# Crystals that contain zirconium: calculated band gap, density and mean nearest-neighbour distance

Gathered in the table are 13 crystals that contain zirconium, together with their band gap, density and mean nearest-neighbour distance as calculated with VASP using HSE06. Unlike the other entries, the mean atomic mass is taken from the formula rather than from the calculations.

```
crystal      structure  band gap (eV)  density (g/cm³)  mean atomic mass (u)  mean nearest-neighbour distance (Å)
ZrN          rock salt          0.000              7.4                 52.62                                2.281
Zr2HfTiS8         C222          0.901              4.0                 55.44                                2.456
MgZrTlIr         F-43m          1.018             11.7                128.03                                2.866
ZrTeO           P4/nmm          1.388              6.3                 78.27                                2.472
Zr2HfTiS2O6         C2          2.360              4.8                 47.41                                2.012
ZrSnPb2O6       P4/mmm          3.586              8.6                 72.03                                2.210
ZrSnO4            Pmmm          3.726              6.1                 45.66                                2.076
Sr2ZrSnO6       P4/mmm          4.360              5.8                 48.12                                2.205
Zr3TiO8          I-42m          5.183              5.7                 37.46                                1.976
SrZrO3          I4/mcm          5.236              5.4                 45.37                                2.193
Sr2ZrHfO6         I4/m          5.417              6.6                 54.09                                2.179
ZrGeO4          I4_1/a          5.849              6.1                 37.98                                1.829
Zr3HfO8          I-42m          5.851              7.2                 48.35                                2.063
```

- In most of these crystals a higher mean atomic mass is matched by a larger mean nearest-neighbour distance, although this holds as a tendency rather than a rule.
- A counterexample is provided by Zr3HfO8, whose mean atomic mass is higher than that of SrZrO3 (48.35 u against 45.37 u) while its mean nearest-neighbour distance is smaller (2.063 Å against 2.193 Å).
- The comparison of Sr2ZrHfO6 with Sr2ZrSnO6 also breaks the pattern: with 54.09 u against 48.12 u, Sr2ZrHfO6 has the higher mean atomic mass of the two, while its mean nearest-neighbour distance (2.179 Å) is smaller than that of Sr2ZrSnO6 (2.205 Å).
- Of the crystals in the table, MgZrTlIr has the largest mean nearest-neighbour distance, at 2.866 Å, while ZrGeO4 has the smallest, at 1.829 Å.

Whether all of these crystals can be made is not something calculations of this kind can settle, and some of them exist only on paper.